Films that contain oxygen: ionisation energy, band gap and electron affinity

For 10 films that contain oxygen, the table gives the ionisation energy, band gap and electron affinity. The calculations used HSEsol as implemented in VASP. All structures were first relaxed with r2SCAN.

```
crystal           crystal structure    film  ionisation energy (eV)  band gap (eV)  electron affinity (eV)
PbO2(110)                    rutile  10.6 Å                     8.1            0.6                     7.4
LiGaPb2O6(10-10)              P-31m  14.0 Å                     7.4            1.3                     6.2
TiGeO4(010)                    Cmmm  13.0 Å                     8.9            2.8                     6.1
BiVO4(110)                 I4_1/amd   7.7 Å                     8.4            3.3                     5.0
CdO(11-20)                 wurtzite   3.6 Å                     6.6            2.4                     4.3
GeO2(0001)                   P3_221   9.5 Å                     9.6            5.4                     4.2
Li2TiO3(010)                   C2/c   4.3 Å                     7.1            3.8                     3.3
Sr2TiSnO6(100)                 I4/m  11.2 Å                     7.4            4.2                     3.3
ZrTiO4(010)                  P2_1/m   5.8 Å                     8.6            5.7                     3.0
Sc2HfGeO7(010)                   Cm  13.2 Å                     7.8            5.5                     2.3
```

At 5.7 eV, the band gap of ZrTiO4(010) is the largest in the set. The band gap of PbO2(110) is the smallest, at 0.6 eV. Crystals with a larger band gap mostly have a smaller electron affinity. The tendency does not hold for GeO2(0001) and Li2TiO3(010). Although the band gap of GeO2(0001) is larger (5.4 eV against 3.8 eV), its electron affinity is larger (4.2 eV against 3.3 eV). Crystals that contain germanium (3 of them) have a mean band gap of 4.6 eV, compared with 3.0 eV for the others.